The Young's modulus and density of crystals that contain selenium from calculation

Table 1 lists the Young's modulus and density of 10 crystals that contain selenium. I calculated all values with PET-OMat-S+D3(BJ) in UPET.

| crystal | Young's modulus (GPa) | density (g/cm³) |
|---|---|---|
| PbBi6Se10 (R-3m) | 51 | 7.8 |
| Bi4TeSe3S2 (Cm) | 46 | 7.4 |
| Bi2SbAsTe3Se3 (Pm) | 51 | 7.1 |
| Sb4Te5Se (Cm) | 46 | 6.5 |
| ZrHfSnSe6 (P312) | 55 | 6.4 |
| Sb3AsTe4Se2 (R3m) | 46 | 6.4 |
| Zn8Te7Se (Pmm2) | 54 | 5.6 |
| TiSn2Se5S (P3m1) | 50 | 5.5 |
| Zn3Cd2SeS4 (R3m) | 61 | 4.7 |
| Mg4Te3Se (P3m1) | 30 | 3.7 |

I find the highest Young's modulus for Zn3Cd2SeS4 (61 GPa) and the lowest Young's modulus for Mg4Te3Se (30 GPa). Across this set, the Young's modulus does not follow the density in any clear way. Of the crystals in the table, 6 contain tellurium. Their Young's modulus averages 46 GPa, against 54 GPa for all others.